This section records the density, volume per atom and density of states near the Fermi level calculated for 8 crystals that contain niobium. All values came from r2SCAN calculations carried out in VASP 6.6.1.

\begin{tabular}{lrrr}
\hline
crystal & density (g/cm³) & volume per atom (Å³) & DOS within 0.2 eV of the Fermi level (states/eV per atom) \\
\hline
TaNbN (P3m1) & 11.7 & 13.65 & 0.404 \\
TaNb2P3 (Cm) & 8.0 & 15.92 & 0.172 \\
ZrNb2 (cubic Laves) & 7.6 & 20.12 & 1.868 \\
BaSrZrNbO6 (F-43m) & 6.0 & 14.02 & 0.210 \\
TaNbSe5 (Pm) & 5.6 & 28.43 & 0.587 \\
Nb2Cd3P4 (P-43m) & 5.4 & 22.12 & 0.630 \\
TiNbAlC (P-6m2) & 5.3 & 14.15 & 0.328 \\
NbSi3Ge3C (R3m) & 4.6 & 18.35 & 0.498 \\
\hline
\end{tabular}

A larger volume per atom was usually found in the crystals whose density of states near the Fermi level was higher. One exception was TaNbN, whose density of states near the Fermi level of 0.404 states/eV per atom was higher than the 0.172 states/eV per atom of TaNb2P3, while its volume per atom, 13.65 Å³, was smaller than that of TaNb2P3, 15.92 Å³. No crystal in the table exceeded TaNbSe5 in volume per atom (28.43 Å³), and none fell below TaNbN (13.65 Å³).

The calculations said nothing about whether all of these crystals could be made. Several of them had only been proposed on paper.